### Results: mean nearest-neighbour distance and surface energy of films with (101) faces

The table below lists the mean nearest-neighbour distance and surface energy of 14 films with (101) faces, all calculated with MACE-MPA-0 in MACE.

| crystal | crystal structure | film | mean nearest-neighbour distance (Å) | surface energy (J/m²) |
|---|---|---|---|---|
| Sr3Al2O6(101) | I4/mmm | 3.7 Å | 2.01 | 0.860 |
| AgO(101) | P4_2/mmc | 11.1 Å | 2.11 | 0.403 |
| TlNi2S2(101) | I4/mmm | 3.6 Å | 2.34 | 0.262 |
| CaFe2P2(101) | I4/mmm | 10.7 Å | 2.35 | 1.598 |
| Zn2AlNi3(101) | P4/mmm | 8.0 Å | 2.45 | 1.878 |
| FeNi(101) | P4/mmm | 8.2 Å | 2.48 | 2.259 |
| NiMo2(101) | I4/mcm | 7.4 Å | 2.48 | 2.498 |
| CsMn2P2(101) | I4/mmm | 11.1 Å | 2.51 | 0.810 |
| ZnIn2Se4(101) | I-42m | 15.7 Å | 2.52 | 0.380 |
| BaRu2As2(101) | I4/mmm | 3.9 Å | 2.62 | 1.071 |
| NiPdSn4(101) | P4/mmm | 14.6 Å | 2.73 | 0.525 |
| Hf2Ge(101) | I4/mcm | 8.2 Å | 2.76 | 1.830 |
| TlSe(101) | I4/mcm | 10.8 Å | 2.76 | 0.247 |
| Th2Al(101) | I4/mcm | 9.0 Å | 3.05 | 1.113 |

In this set, Sr3Al2O6(101) has the smallest mean nearest-neighbour distance, at 2.01 Å, and Th2Al(101) the largest mean nearest-neighbour distance, at 3.05 Å. The table shows no clear relationship between the surface energy and the mean nearest-neighbour distance.